Calculated values of mean nearest-neighbour distance and electronic permittivity are reported here for 6 crystals of three elements. All calculations used PBE as implemented in VASP 6.6.1.

```
crystal	structure	mean nearest-neighbour distance (Å)	electronic relative permittivity
Ti3SiO8	Immm	1.870	7.0
ZrTiO4	I4_1md	1.983	6.4
Hf3TiO8	C2/m	2.028	5.4
TiSi3O8	P3	1.640	2.4
NaNO3	R32	1.507	2.2
NaBF4	Cmcm	1.571	1.7
```

The data show a tendency for electronic permittivity to increase with mean nearest-neighbour distance: entries with a larger mean nearest-neighbour distance mostly have a higher electronic permittivity. Hf3TiO8 and Ti3SiO8 do not follow this tendency. Hf3TiO8 has the larger mean nearest-neighbour distance (2.028 Å against 1.870 Å), but its electronic permittivity is lower (5.4 against 7.0). Of all entries, Hf3TiO8 shows the largest mean nearest-neighbour distance (2.028 Å) and NaNO3 the smallest (1.507 Å).